Effective hole mass and lattice parameter a for a set of crystals of space group P3m1

We calculate the effective hole mass and lattice parameter a of 10 crystals of space group P3m1 with PBE+D3(BJ), using GPAW, and collect the values in the table below. Unlike the other values, the mean atomic mass follows from the formula and requires no calculation.

```
crystal    hole mass (mₑ)  mean atomic mass (u)  a (Å)
W2TeSe3             0.949                   122   3.33
W4SeS7              0.812                    87   3.17
TiSnS4              0.741                    49   3.53
W3MoSe2S6           0.721                    83   3.18
CuI                 0.632                    95   4.09
LuBiO3              0.543                    86   3.70
ZnCdSeS             0.321                    72   4.06
Ga4Se3S             0.256                    68   3.74
Al3SbAs2            0.235                    59   4.12
ZnCdTe2             0.201                   108   4.42
```

The lattice parameter a and the effective hole mass largely run against each other: a larger lattice parameter a usually comes with a smaller effective hole mass. The tendency does not hold for CuI and Ga4Se3S. With 4.09 Å against 3.74 Å, CuI has the larger lattice parameter a, yet its effective hole mass is larger: 0.632 mₑ against 0.256 mₑ. ZnCdTe2 has the largest lattice parameter a in the table, 4.42 Å, and W4SeS7 has the smallest, 3.17 Å. The lattice parameter a hardly separates CuI (4.09 Å) from Al3SbAs2 (4.12 Å), yet their effective hole mass does: 0.632 mₑ against 0.235 mₑ. For the crystals that contain tungsten, 3 in number, the mean lattice parameter a is 3.23 Å, while the remaining crystals average 3.95 Å.